Calculated density and mean nearest-neighbour distance for crystals of space group I-4 that contain selenium

The table lists the density and mean nearest-neighbour distance of 19 crystals of space group I-4 that contain selenium. I calculated all values with PET-OMat-S in UPET 0.3.1.

| crystal | density (g/cm³) | mean nearest-neighbour distance (Å) |
|---|---|---|
| GaCuSiSe4 | 4.712 | 2.3558 |
| ZnCu2SiSe4 | 5.107 | 2.3788 |
| MgCuAgSiSe4 | 4.657 | 2.4156 |
| ZnAg2SiSe4 | 5.210 | 2.4307 |
| MnGaCu2Se4 | 5.252 | 2.4309 |
| ZnAu2SiSe4 | 6.771 | 2.4315 |
| AlGaCu2Se4 | 5.002 | 2.4360 |
| ZnGa2Se4 | 4.917 | 2.4626 |
| Cu2ZnSnSe4 | 5.451 | 2.4639 |
| MgHgGeSe4 | 5.276 | 2.4840 |
| ZrZnCuAgSe4 | 5.300 | 2.4895 |
| Ga2CdSe4 | 4.969 | 2.4905 |
| MnCuAgSnSe4 | 5.321 | 2.4954 |
| GaCu2BiSe4 | 5.888 | 2.5001 |
| Au2GePbSe4 | 7.060 | 2.5628 |
| CdAg2SnSe4 | 5.463 | 2.6310 |
| In2HgSe4 | 5.783 | 2.6534 |
| Ag2SnPbSe4 | 5.670 | 2.6686 |
| La4ZnHgSe8 | 5.317 | 2.7344 |

Where the density is higher, the mean nearest-neighbour distance is mostly larger too. An exception to this is ZnAu2SiSe4. Its density (6.771 g/cm³) is higher than that of La4ZnHgSe8 (5.317 g/cm³), yet its mean nearest-neighbour distance (2.4315 Å) is smaller than the 2.7344 Å of La4ZnHgSe8. I found a further exception in ZnAg2SiSe4 and ZnGa2Se4. The density of ZnAg2SiSe4 is higher (5.210 g/cm³ versus 4.917 g/cm³ for ZnGa2Se4), but its mean nearest-neighbour distance is smaller than that of ZnGa2Se4 (2.4307 Å versus 2.4626 Å). Of the crystals in the table, La4ZnHgSe8 has the largest mean nearest-neighbour distance, at 2.7344 Å, and GaCuSiSe4 has the smallest mean nearest-neighbour distance, at 2.3558 Å. Not all of these crystals are known to be makeable, and some exist only on paper. Calculations like these do not settle that.